The mean nearest-neighbour distance and surface energy of 14 films that contain nickel were computed at the MEAM level with LAMMPS. The table below collects the results.

```
crystal        crystal structure    film  mean nearest-neighbour distance (Å)  surface energy (J/m²)
MnNi(110)              CsCl type   4.1 Å                                 2.50                    1.3
Ni3Pd(100)                  Pmmn   6.3 Å                                 2.54                    1.5
Mn2CoNi(110)              P4/mmm   6.1 Å                                 2.43                    1.5
Al5CoNi4(110)             P4/mmm   4.0 Å                                 2.44                    1.5
MnNi3(111)            Cu3Au type   6.1 Å                                 2.49                    1.6
AlNi(110)              CsCl type   6.1 Å                                 2.49                    1.7
NiPt3(001)                  C2/c   8.9 Å                                 2.65                    1.7
Ni4Pd(10-11)                R-3m   8.8 Å                                 2.47                    1.7
Ni2Pd(010)                  Immm   8.8 Å                                 2.54                    1.8
Ni5Pd2(100)                 C2/m   8.0 Å                                 2.51                    1.9
Fe3CoNi2(110)               Pmmm   4.1 Å                                 2.41                    2.0
Fe3Co2Ni(010)               Cmmm  17.5 Å                                 2.46                    2.3
Fe2CoNi(100)               I-4m2   5.3 Å                                 2.48                    2.3
VNi2(010)                   Immm   8.9 Å                                 2.52                    2.5
```

NiPt3(001) had the largest mean nearest-neighbour distance in the table (2.65 Å), and Fe3CoNi2(110) had the smallest mean nearest-neighbour distance (2.41 Å). In these results, mean nearest-neighbour distance and surface energy did not appear to be related in any clear way.